# The calculated effective electron mass, transverse speed of sound and shear modulus of a set of crystals of space group Amm2

What follows is a set of 9 crystals of space group Amm2, with the effective electron mass, transverse speed of sound and shear modulus of each worked out by calculation with PBE in VASP.

| crystal | electron mass (mₑ) | transverse speed of sound (km/s) | shear modulus (GPa) |
|---|---|---|---|
| Al4As3P | 0.31 | 3.55 | 42 |
| Al4SbAs3 | 0.11 | 3.11 | 36 |
| Mg2ZnCdO4 | 0.26 | 2.61 | 29 |
| MgZn2CdO4 | 0.18 | 2.44 | 29 |
| MgZn3TeS3 | 0.17 | 2.53 | 26 |
| Mg3ZnTeS3 | 0.22 | 2.53 | 19 |
| K4Ag2AsP | 0.38 | 1.78 | 10 |
| K4Ag2SbAs | 0.28 | 1.60 | 9 |
| Ag4SeS | 0.27 | 1.11 | 8 |

Of all the crystals here, Al4As3P has the highest shear modulus, at 42 GPa, and Ag4SeS the lowest shear modulus, at 8 GPa. As a loose trend, the shear modulus is higher in those crystals whose transverse speed of sound is higher.

One pair that breaks the pattern is MgZn3TeS3 and MgZn2CdO4. Although MgZn3TeS3 has a higher transverse speed of sound (2.53 km/s, compared with 2.44 km/s for MgZn2CdO4), its shear modulus is lower (26 GPa, compared with 29 GPa). If the table is split in two, the 3 crystals that contain silver average 9 GPa in shear modulus, while the remaining ones average 30 GPa.